Films that contain calcium, with band gap and electron affinity

Listed: band gap and electron affinity of 8 films that contain calcium, computed with LDA in SIESTA 5.4.2. Structures were relaxed beforehand with PBE, not with the method used here.

```
crystal              crystal structure                    film  band gap (eV)  electron affinity (eV)
CaCN2(11-20)                      R-3m                   9.3 Å            3.0                     1.4
KCaCO3F(11-20)                   P-6m2                  12.9 Å            4.0                     1.8
CaIF(11-20)                   P6_3/mmc                   8.3 Å            3.7                     1.9
Sr3Ca2PbCl12(11-20)                  –  8 Å, Ca at the surface            3.7                     2.4
CaZrO3(100)                       Pnma                   8.7 Å            3.7                     2.5
CaHfPN(11-20)                      R3m                   3.5 Å            1.8                     2.8
CaGaGeH(11-20)                    P3m1                   4.2 Å            0.5                     3.6
CaSnO3(001)                       Pnma                  11.2 Å            1.2                     4.9
```

Of all entries, CaSnO3(001) has the largest electron affinity (4.9 eV) and CaCN2(11-20) the smallest (1.4 eV). A larger band gap mostly goes with a smaller electron affinity here. Against this trend, the electron affinity of CaIF(11-20) (1.9 eV) is larger than that of CaCN2(11-20) (1.4 eV), even though the band gap of CaIF(11-20) (3.7 eV) is larger than that of CaCN2(11-20) (3.0 eV).